The table lists the minimum direct gap and effective hole mass of 8 crystals of space group P-3m1 that contain sulfur, calculated with LDA in GPAW. Geometries were taken from a prior relaxation with PBE+D3(BJ). The mean atomic mass requires no calculation, since it is fixed by the chemical formula.

| crystal | mean atomic mass (u) | minimum direct gap (eV) | hole mass (mₑ) |
|---|---|---|---|
| In2SeS | 85.2 | 0.367 | 0.12 |
| TiSn4S10 | 56.2 | 0.492 | 1.22 |
| TiSn2S6 | 53.1 | 0.503 | 0.89 |
| ZrHf3S8 | 73.6 | 0.751 | 0.72 |
| ZrSn4S10 | 59.1 | 1.365 | 0.93 |
| HfSn4S10 | 64.9 | 1.447 | 0.92 |
| Sc2SeS2 | 46.6 | 1.465 | 1.24 |
| Pd3P2S8 | 49.1 | 1.496 | 1.20 |

Across the table, mean atomic mass and effective hole mass tend to run in opposite directions: crystals with a higher mean atomic mass mostly have a smaller effective hole mass. Comparing ZrSn4S10 with TiSn2S6 gives a counterexample. The mean atomic mass of ZrSn4S10 (59.1 u) exceeds that of TiSn2S6 (53.1 u), while the effective hole mass of ZrSn4S10 (0.93 mₑ) is larger than that of TiSn2S6 (0.89 mₑ).